## Crystals that contain platinum: density of states near the Fermi level, density and mean nearest-neighbour distance

For 17 crystals that contain platinum, the density of states near the Fermi level, density and mean nearest-neighbour distance were calculated with PBEsol using the unnamed plane-wave code, and the results are given below. Unlike the other columns, the mean atomic mass was obtained from the formula alone. The calculations did not settle whether every crystal listed can be made. Some are known only on paper.

```json
[
  {"crystal": "CuPt3", "structure": "Cmmm", "DOS within 0.2 eV of the Fermi level (states/eV per atom)": 0.825, "mean atomic mass (u)": 162.20, "density (g/cm³)": 18.9, "mean nearest-neighbour distance (Å)": 2.710},
  {"crystal": "AgPt3", "structure": "I4/mmm", "DOS within 0.2 eV of the Fermi level (states/eV per atom)": 1.294, "mean atomic mass (u)": 173.28, "density (g/cm³)": 18.8, "mean nearest-neighbour distance (Å)": 2.786},
  {"crystal": "PtBi", "structure": "NiAs type", "DOS within 0.2 eV of the Fermi level (states/eV per atom)": 0.457, "mean atomic mass (u)": 202.03, "density (g/cm³)": 14.8, "mean nearest-neighbour distance (Å)": 2.805},
  {"crystal": "CuPt", "structure": "NiAs type", "DOS within 0.2 eV of the Fermi level (states/eV per atom)": 1.262, "mean atomic mass (u)": 129.31, "density (g/cm³)": 14.5, "mean nearest-neighbour distance (Å)": 2.419},
  {"crystal": "MnPd2Pt2Ru3", "structure": "Pmmm", "DOS within 0.2 eV of the Fermi level (states/eV per atom)": 1.201, "mean atomic mass (u)": 120.14, "density (g/cm³)": 14.5, "mean nearest-neighbour distance (Å)": 2.628},
  {"crystal": "Pd4Pt", "structure": "R-3m", "DOS within 0.2 eV of the Fermi level (states/eV per atom)": 1.999, "mean atomic mass (u)": 124.15, "density (g/cm³)": 14.1, "mean nearest-neighbour distance (Å)": 2.739},
  {"crystal": "VPt", "structure": "CsCl type", "DOS within 0.2 eV of the Fermi level (states/eV per atom)": 1.738, "mean atomic mass (u)": 123.01, "density (g/cm³)": 14.0, "mean nearest-neighbour distance (Å)": 2.666},
  {"crystal": "Cu2Pt", "structure": "CdI2 type", "DOS within 0.2 eV of the Fermi level (states/eV per atom)": 0.350, "mean atomic mass (u)": 107.39, "density (g/cm³)": 13.9, "mean nearest-neighbour distance (Å)": 2.540},
  {"crystal": "NbCu2Pt", "structure": "P4/mmm", "DOS within 0.2 eV of the Fermi level (states/eV per atom)": 1.228, "mean atomic mass (u)": 103.77, "density (g/cm³)": 12.2, "mean nearest-neighbour distance (Å)": 2.656},
  {"crystal": "Fe3Pt", "structure": "Cu3Au type", "DOS within 0.2 eV of the Fermi level (states/eV per atom)": 1.163, "mean atomic mass (u)": 90.65, "density (g/cm³)": 12.2, "mean nearest-neighbour distance (Å)": 2.597},
  {"crystal": "PdPtGe2", "structure": "Pmn2_1", "DOS within 0.2 eV of the Fermi level (states/eV per atom)": 0.256, "mean atomic mass (u)": 111.69, "density (g/cm³)": 11.6, "mean nearest-neighbour distance (Å)": 2.483},
  {"crystal": "ScPt", "structure": "CsCl type", "DOS within 0.2 eV of the Fermi level (states/eV per atom)": 0.605, "mean atomic mass (u)": 120.02, "density (g/cm³)": 11.5, "mean nearest-neighbour distance (Å)": 2.823},
  {"crystal": "YInPt2As", "structure": "P4/nmm", "DOS within 0.2 eV of the Fermi level (states/eV per atom)": 0.602, "mean atomic mass (u)": 133.76, "density (g/cm³)": 11.0, "mean nearest-neighbour distance (Å)": 2.693},
  {"crystal": "LaPtSb", "structure": "P-6m2", "DOS within 0.2 eV of the Fermi level (states/eV per atom)": 0.449, "mean atomic mass (u)": 151.92, "density (g/cm³)": 10.2, "mean nearest-neighbour distance (Å)": 2.863},
  {"crystal": "PtTeSe", "structure": "Cm", "DOS within 0.2 eV of the Fermi level (states/eV per atom)": 0.376, "mean atomic mass (u)": 133.88, "density (g/cm³)": 10.0, "mean nearest-neighbour distance (Å)": 2.585},
  {"crystal": "Ni3PtSi2Ge2", "structure": "Pm", "DOS within 0.2 eV of the Fermi level (states/eV per atom)": 0.309, "mean atomic mass (u)": 71.57, "density (g/cm³)": 9.0, "mean nearest-neighbour distance (Å)": 2.326},
  {"crystal": "Co3PtSi4", "structure": "Amm2", "DOS within 0.2 eV of the Fermi level (states/eV per atom)": 0.589, "mean atomic mass (u)": 60.53, "density (g/cm³)": 8.6, "mean nearest-neighbour distance (Å)": 2.334}
]
```

Crystals with a larger mean nearest-neighbour distance mostly had a higher mean atomic mass as well. Against this tendency, the mean atomic mass of NbCu2Pt (103.77 u) was lower than that of CuPt (129.31 u), even though its mean nearest-neighbour distance was larger (2.656 Å against 2.419 Å). The calculated mean nearest-neighbour distance was largest for LaPtSb (2.863 Å) and smallest for Ni3PtSi2Ge2 (2.326 Å). A similar mean nearest-neighbour distance did not mean a similar mean atomic mass: PtBi and ScPt had 2.805 Å and 2.823 Å, yet 202.03 u and 120.02 u.